### Crystals that contain silicon: calculated band gaps

The following table gives calculated values of band gaps for 6 crystals that contain silicon. The calculations were carried out in Quantum ESPRESSO at the r2SCAN level. The structures used here were not relaxed in the present calculations but had previously been relaxed with rev-vdW-DF2. The mean atomic mass listed for each crystal follows from its formula alone and does not come from the calculations.

```json
[
  {"crystal": "BeHg2SiC2 (P-6m2)", "mean atomic mass (u)": 77.0, "band gap (eV)": 0.000},
  {"crystal": "BeAg2SiC2 (P-6m2)", "mean atomic mass (u)": 46.1, "band gap (eV)": 0.000},
  {"crystal": "SiC (zinc blende)", "mean atomic mass (u)": 20.0, "band gap (eV)": 1.728},
  {"crystal": "SiC (R3m)", "mean atomic mass (u)": 20.0, "band gap (eV)": 1.736},
  {"crystal": "SiC (P-6m2)", "mean atomic mass (u)": 20.0, "band gap (eV)": 1.931},
  {"crystal": "SiC (wurtzite)", "mean atomic mass (u)": 20.0, "band gap (eV)": 2.688}
]
```

A general tendency emerges from the data, in that a smaller band gap is usually found in crystals with a higher mean atomic mass.